# A computational survey of band gap and electron affinity in films with (11-20) faces

The table gives the band gap and electron affinity of 9 films with (11-20) faces, all of which I computed at the RPBE level using VASP. Before these calculations, I relaxed the crystal structures with a different method, PBE.

```
crystal,crystal structure,film,band gap (eV),electron affinity (eV)
SiGe2C(11-20),P3m1,7.2 Å,0.2,4.40
InBP2(11-20),R3m,3.7 Å,1.2,4.07
GeSn2C(11-20),R3m,6.0 Å,0.2,4.07
Ge3Sn(11-20),R3m,"10.6 Å, H-capped",0.5,3.90
Ga2SbAs(11-20),R3m,8.5 Å,0.8,3.83
Cd2TeSe(11-20),P3m1,6.8 Å,1.7,3.81
AlGa2N3(11-20),P3m1,6.4 Å,1.8,3.78
PbAs2O6(11-20),P-31m,5.0 Å,3.3,3.38
SiGe5(11-20),P3m1,"8.1 Å, H-capped",1.1,3.36
```

Crystals with a larger band gap tend to have a smaller electron affinity. An exception: InBP2(11-20) has a larger band gap than Ga2SbAs(11-20) (1.2 eV against 0.8 eV), yet its electron affinity of 4.07 eV is larger than the 3.83 eV of Ga2SbAs(11-20). Among the crystals, 4 contain germanium. Their mean band gap is 0.5 eV, compared with 1.8 eV for the others.